**Table of mean nearest-neighbour distance and density: crystals that contain sulfur**

Calculated with PBE+D3(BJ) in VASP: mean nearest-neighbour distance and density of 16 crystals that contain sulfur. Mean atomic masses come from the formulas, not from the calculations.

| crystal | structure | mean nearest-neighbour distance (Å) | mean atomic mass (u) | density (g/cm³) |
|---|---|---|---|---|
| Bi4TeSe3S2 | Cm | 2.8658 | 126 | 7.4 |
| BiSb3Te4S2 | Cm | 2.9345 | 115 | 6.5 |
| HfTeS | P2_1/m | 2.6393 | 113 | 7.1 |
| HfTeS | C2/m | 2.6453 | 113 | 7.3 |
| Re4Se5S3 | P3m1 | 2.4611 | 103 | 9.5 |
| NbWTe2S2 | P-6m2 | 2.6150 | 99 | 7.9 |
| Sn4Te3SeS4 | Pm | 2.6019 | 89 | 5.4 |
| NbMo3Te3Se2S3 | Pm | 2.5126 | 85 | 6.8 |
| Mo2Sn2Se7S | P3m1 | 2.6216 | 85 | 6.4 |
| Mo4Te3SeS4 | P3m1 | 2.5226 | 81 | 6.8 |
| Ga8Te3Se3S2 | P3m1 | 2.4801 | 78 | 5.0 |
| TiMo2Se3S3 | P3m1 | 2.4475 | 64 | 5.7 |
| Zn2SeS | P-4m2 | 2.3687 | 60 | 4.8 |
| TaNb3S8 | P2/m | 2.4643 | 60 | 5.2 |
| CoCuS2 | P-6m2 | 2.1533 | 47 | 4.9 |
| V2SeS3 | P-6m2 | 2.3612 | 46 | 4.5 |

Of all entries, Re4Se5S3 shows the highest density (9.5 g/cm³) and V2SeS3 the lowest (4.5 g/cm³). The table shows a tendency: a higher density goes mostly with a higher mean atomic mass. Against the trend, NbWTe2S2 has a higher density than BiSb3Te4S2, 7.9 g/cm³ against 6.5 g/cm³, and a mean atomic mass that is lower, 99 u against 115 u. The heavier atoms of BiSb3Te4S2 would raise its density, but they take up more room: 29.12 Å³ per atom, versus 20.78 Å³ for NbWTe2S2. Since density is mean atomic mass over volume per atom, this is what makes BiSb3Te4S2 the less dense crystal. These results say nothing about whether each crystal can be made. A few exist only on paper.